Computed change in volume per atom, distance to the site's neighbours and maximum gap near the Fermi level for point defects in crystals that contain sulfur

The table lists the change in volume per atom, distance to the site's neighbours and maximum gap near the Fermi level of 10 point defects in crystals that contain sulfur. All values were calculated with HSE06+D3(BJ) in the unnamed code.

```
crystal,crystal structure,defect,change in volume (%),mean distance to neighbours (Å),max. gap near the Fermi level (eV)
SiS2,P2_1/c,"Sn-doped, cell of 36 atoms",2.00,2.38,3.8
S,P3_221,"Co-doped, cell of 27 atoms",-1.99,2.24,1.9
HfS3,P2_1/m,"Te-doped, cell of 32 atoms",2.35,2.81,1.5
HfS2,CdI2 type,"Se-doped, cell of 27 atoms",0.76,2.65,1.5
SnS2,P6_3mc,"Te-doped, cell of 54 atoms",0.44,2.63,1.5
GeS2,P4_2/nmc,"Te-doped, cell of 24 atoms",3.12,2.52,1.3
Zn2In2S5,R3m,"Cd-doped, cell of 36 atoms",1.06,2.49,1.2
Hf2PtS6,P-3m1,"I-doped, cell of 36 atoms",1.73,2.89,0.9
NbS3,P-1,12.5% Zr,-0.22,2.59,0.6
TiS2,CdI2 type,12.5% Br,1.09,2.59,0.4
```

There is no clear link between the change in volume per atom and the distance to the site's neighbours in this set.